## Computed distance to the site's neighbours, change in volume per atom and maximum gap near the Fermi level, copper-doped crystals that contain selenium

This page collects distance to the site's neighbours, change in volume per atom and maximum gap near the Fermi level for 7 copper-doped crystals that contain selenium. All values come from r2SCAN calculations in VASP 6.6.1.

| crystal | crystal structure | defect | mean distance to neighbours (Å) | change in volume (%) | max. gap near the Fermi level (eV) |
|---|---|---|---|---|---|
| CaSe | rock salt | Cu-doped, cell of 32 atoms | 2.8440 | -0.29 | 2.38 |
| CdSe | zinc blende | Cu-doped, cell of 32 atoms | 2.4281 | -2.18 | 0.79 |
| MgCd3Se2S2 | Cmm2 | Cu-doped, cell of 32 atoms | 2.3694 | -1.48 | 1.36 |
| ZnHgSeS | P3m1 | Cu-doped, cell of 36 atoms | 2.3913 | -0.73 | 0.45 |
| MgHgTeSe | R3m | Cu-doped, cell of 28 atoms | 2.4929 | -2.66 | 0.28 |
| Mg2Zn4Se3S3 | P3m1 | Cu-doped, cell of 36 atoms | 2.3618 | -0.60 | 2.08 |
| CrAgSe2 | R3m | Cu-doped, cell of 28 atoms | 2.5470 | -1.29 | 0.42 |

For change in volume per atom, the values run between -2.66 % for Cu-doped MgHgTeSe and -0.29 % for Cu-doped CaSe. The table shows a tendency for change in volume per atom and maximum gap near the Fermi level to rise together. The tendency does not hold for Cu-doped ZnHgSeS and Cu-doped MgCd3Se2S2. With -0.73 % against -1.48 %, Cu-doped ZnHgSeS has the larger change in volume per atom, yet its maximum gap near the Fermi level (0.45 eV) is smaller than that of Cu-doped MgCd3Se2S2 (1.36 eV).